The table lists shear modulus, Debye temperature, Poisson's ratio and volume per atom for 20 crystals of three elements, calculated with PET-MAD-S 1.6 in UPET.

```
crystal    structure  shear modulus (GPa)  elastic Debye temperature (K)  Poisson's ratio  volume per atom (Å³)
VWB4            Pmma                167.4                            691            0.229                  8.25
ZrHf4N5         R-3m                130.7                            473            0.255                 11.74
W10Si5Ge        Fmm2                126.8                            399            0.283                 14.38
Y5InN6          P2/m                102.0                            550            0.232                 14.39
Nb2AsP            P1                 93.5                            465            0.258                 16.76
TiMoSe4         Imma                 45.3                            326            0.193                 21.18
In2CdO4       spinel                 43.4                            349            0.363                 13.87
Sr3V2O8         R-3m                 39.1                            408            0.310                 14.04
Si5Ge6Sn3        R3m                 35.3                            318            0.267                 24.27
TiSnS4          Imma                 29.4                            331            0.239                 21.83
Mg6SbAs3          Cm                 23.2                            298            0.292                 22.60
SnPb3Se4       Pm-3m                 22.8                            188            0.295                 29.09
CaSn3Te4       Pm-3m                 22.1                            203            0.267                 32.45
In2SbN         P-4m2                 19.1                            202            0.377                 23.80
CaWS4         I4_1/a                 16.9                            236            0.329                 24.07
Na5Ag3Se4      P-43m                 16.6                            225            0.298                 23.70
Ca2ZnAg         Amm2                 15.8                            223            0.307                 26.57
ZnCdTe2         P3m1                 14.0                            166            0.348                 31.77
NaAuSe      P6_3/mmc                 12.1                            153            0.366                 23.02
AgSbS3          C2/m                  7.5                            150            0.283                 25.71
```

- CaSn3Te4 has the largest volume per atom (32.45 Å³), VWB4 the smallest (8.25 Å³).
- In most cases a larger volume per atom comes with a lower Debye temperature.
- The comparison between Ca2ZnAg and NaAuSe breaks the pattern. The volume per atom is 26.57 Å³ for Ca2ZnAg and 23.02 Å³ for NaAuSe, but the Debye temperature of Ca2ZnAg, 223 K, is higher than the 153 K found for NaAuSe.
- Mean volume per atom: 27.70 Å³ for the 3 crystals that contain calcium, 20.02 Å³ for the rest.